## Computed defect formation energy and density of states near the Fermi level for arsenic interstitials

Each row of the table is one of 15 arsenic interstitials, and the columns give the defect formation energy and density of states near the Fermi level. These values were obtained by calculation with PBEsol in VASP 6.6.1.

| crystal | crystal structure | defect | defect formation energy (eV) | DOS within 0.4 eV of the Fermi level (states/eV per atom) |
|---|---|---|---|---|
| TaSiAs | P4/nmm | As interstitial, cell of 25 atoms | 6.6 | 0.336 |
| Nb2AsC | P6_3/mmc | As interstitial, cell of 33 atoms | 6.1 | 0.387 |
| CaFe2As2 | I4/mmm | As interstitial, cell of 26 atoms | 4.6 | 0.655 |
| ScAs | rock salt | As interstitial, cell of 33 atoms | 4.1 | 0.297 |
| ZrCuSiAs | P4/nmm | As interstitial, cell of 33 atoms | 3.6 | 0.323 |
| YCuAs2 | P4/nmm | As interstitial, cell of 33 atoms | 3.2 | 0.296 |
| Ni2SbAs | P-6m2 | As interstitial, cell of 33 atoms | 2.9 | 0.535 |
| LaOs4As12 | Im-3 | As interstitial, cell of 35 atoms | 2.6 | 0.098 |
| Ga2SbAs | R3m | As interstitial, cell of 29 atoms | 2.3 | 0.126 |
| InPd5As | P4/mmm | As interstitial, cell of 29 atoms | 1.9 | 0.361 |
| Ga2InSb2As | P3m1 | As interstitial, cell of 25 atoms | 1.8 | 0.180 |
| ScAlInAs3 | P3m1 | As interstitial, cell of 25 atoms | 1.4 | 0.249 |
| AlGaAsN | P3m1 | As interstitial, cell of 37 atoms | 1.0 | 0.130 |
| In3As2N | P3m1 | As interstitial, cell of 25 atoms | 0.9 | 0.224 |
| In2AsN | P-4m2 | As interstitial, cell of 33 atoms | 0.8 | 0.112 |

In this table, defect formation energy and density of states near the Fermi level tend to move in the same direction, with a higher defect formation energy in most cases pairing with a higher density of states near the Fermi level. The As interstitial in LaOs4As12 and the As interstitial in In3As2N run against this tendency. The As interstitial in LaOs4As12 has the higher defect formation energy of the two (2.6 eV and 0.9 eV), while its density of states near the Fermi level is lower (0.098 states/eV per atom and 0.224 states/eV per atom).

The same kind of deviation appears for the As interstitial in YCuAs2 and the As interstitial in InPd5As. Although the As interstitial in YCuAs2 has the higher defect formation energy of the two (3.2 eV versus 1.9 eV), its density of states near the Fermi level is lower: 0.296 states/eV per atom for the As interstitial in YCuAs2 and 0.361 states/eV per atom for the As interstitial in InPd5As. Of all the crystals listed, the As interstitial in CaFe2As2 has the highest density of states near the Fermi level and the As interstitial in LaOs4As12 the lowest density of states near the Fermi level, with 0.655 states/eV per atom and 0.098 states/eV per atom. The 3 crystals that contain gallium have a mean density of states near the Fermi level of 0.145 states/eV per atom. For the others the mean is 0.323 states/eV per atom.